Calculated distance to the site's neighbours, change in volume per atom and maximum gap near the Fermi level for point defects in crystals that contain sulfur

For 12 point defects in crystals that contain sulfur, the distance to the site's neighbours, change in volume per atom and maximum gap near the Fermi level were calculated with r2SCAN+D3(BJ), using the unnamed plane-wave code. The results are given in the following table.

| crystal | crystal structure | defect | mean distance to neighbours (Å) | change in volume (%) | max. gap near the Fermi level (eV) |
|---|---|---|---|---|---|
| SiS2 | CdI2 type | In-doped, cell of 27 atoms | 2.522 | 3.50 | 1.455 |
| HfS3 | P2_1/m | Si-doped, cell of 32 atoms | 2.776 | 0.54 | 0.393 |
| Mo2SBr2 | Cmcm | Te-doped, cell of 30 atoms | 2.772 | 0.72 | 0.830 |
| W2Se3S | P3m1 | V-doped, cell of 24 atoms | 2.425 | −0.76 | 0.755 |
| HfSnSe2S2 | P3m1 | As-doped, cell of 24 atoms | 2.710 | −0.11 | 0.695 |
| ZrS2 | CdI2 type | Te-doped, cell of 27 atoms | 2.886 | 3.00 | 0.930 |
| WMo3Se3S5 | Pm | Re-doped, cell of 24 atoms | 2.408 | −0.08 | 0.750 |
| SnSeS | P3m1 | P-doped, cell of 27 atoms | 2.606 | −2.25 | 0.842 |
| WMoSe2S2 | Cm | Sb-doped, cell of 36 atoms | 2.712 | 1.16 | 0.831 |
| TiS2 | CdI2 type | Br-doped, cell of 27 atoms | 2.670 | 1.93 | 0.375 |
| GeS2 | P4_2/nmc | V-doped, cell of 24 atoms | 2.196 | 0.24 | 0.816 |
| AlS | P6_3mc | Sb-doped, cell of 48 atoms | 2.572 | 1.30 | 0.615 |

The largest maximum gap near the Fermi level in the table is that of In-doped SiS2, at 1.455 eV, and the smallest is that of Br-doped TiS2, at 0.375 eV. Within this set, the maximum gap near the Fermi level gives no clear indication of the change in volume per atom. A nearly equal maximum gap near the Fermi level (0.842 eV for P-doped SnSeS, 0.831 eV for Sb-doped WMoSe2S2) does not bring an equal change in volume per atom here: the values are −2.25 % and 1.16 %.